**Crystals that contain cobalt: degree of spin polarisation near the Fermi level and Fermi velocity**

This table gives calculated degree of spin polarisation near the Fermi level and Fermi velocity for 11 crystals that contain cobalt. The method is PBEsol, and the calculations were done in FLEUR. The structures were relaxed with a different method, PBE, before these calculations.

| crystal | structure | degree of spin polarisation (%) | mean Fermi velocity (×10⁵ m/s) |
|---|---|---|---|
| MnFeCo2 | Immm | 2 | 2.7 |
| Co3Ru | Cu3Au type | 4 | 2.7 |
| Co3Ir | P-6m2 | 15 | 2.7 |
| Al2CoNi | P4/mmm | 16 | 4.6 |
| CoNi2Ru | Cmmm | 36 | 2.6 |
| AlCoPt | P3m1 | 36 | 2.8 |
| FeCoPt2 | F-43m | 50 | 2.6 |
| CoPt | C2/m | 65 | 3.2 |
| CoCu | I4_1/amd | 66 | 2.9 |
| FeCoPd2 | F-43m | 69 | 2.6 |
| Co2NiPd | P-6m2 | 69 | 3.0 |

The Fermi velocity and the degree of spin polarisation near the Fermi level show no clear relation in this table. Of the crystals listed, 3 contain nickel. Their mean Fermi velocity is 3.4 ×10⁵ m/s, while the remaining crystals average 2.8 ×10⁵ m/s.